**Crystals of space group Pmn2_1 that contain selenium: volume per atom, density and band gap**

Listed here are 18 crystals of space group Pmn2_1 that contain selenium with their volume per atom, density and band gap. All values were calculated with PBE+D3(BJ) in VASP.

| crystal | volume per atom (Å³) | density (g/cm³) | band gap (eV) |
|---|---|---|---|
| WSeC | 15.2 | 10.0 | 0.00 |
| BiSbSe2I2 | 31.3 | 6.6 | 1.35 |
| NaSbTeSe | 28.0 | 5.2 | 0.27 |
| NbBiSe4 | 25.6 | 6.7 | 0.00 |
| NbWSe4 | 20.5 | 8.0 | 0.00 |
| V2TeSe3 | 20.4 | 6.3 | 0.00 |
| WMoTeSe3 | 20.9 | 8.5 | 0.70 |
| Re2TeSe3 | 20.1 | 10.2 | 0.00 |
| W2Se3S | 19.3 | 9.1 | 0.84 |
| Mo2TeSe3 | 20.9 | 7.4 | 0.71 |
| Mo2Se3S | 19.1 | 6.7 | 0.71 |
| Zn2SeS | 21.0 | 4.8 | 1.58 |
| CuSbSe2 | 21.1 | 6.8 | 0.00 |
| As2SeSI2 | 27.2 | 5.2 | 1.11 |
| Sn2TeSe3 | 28.3 | 5.9 | 0.00 |
| ScNbTe2Se2 | 25.4 | 6.0 | 0.00 |
| GaInSe2 | 26.8 | 5.3 | 0.47 |
| ReMoSeS3 | 17.6 | 7.2 | 0.00 |

The density ranges from 4.8 g/cm³ for Zn2SeS to 10.2 g/cm³ for Re2TeSe3. Crystals with a higher density mostly have a smaller volume per atom.

One case against the tendency: BiSbSe2I2, with a higher density than Zn2SeS (6.6 g/cm³ against 4.8 g/cm³), has a volume per atom of 31.3 Å³, which is larger than the 21.0 Å³ of Zn2SeS. With a mean atomic mass of 124 u, against 60 u for Zn2SeS, BiSbSe2I2 ends up denser even though each of its atoms occupies more volume. Averaged over the 4 crystals that contain tungsten, the density is 8.9 g/cm³, compared with 6.5 g/cm³ for the rest. A close match in density does not mean a close match in volume per atom: BiSbSe2I2 and Mo2Se3S have 6.6 g/cm³ and 6.7 g/cm³, but 31.3 Å³ and 19.1 Å³.

Whether every crystal listed here can actually be made is not something these calculations reveal, and some are known only on paper.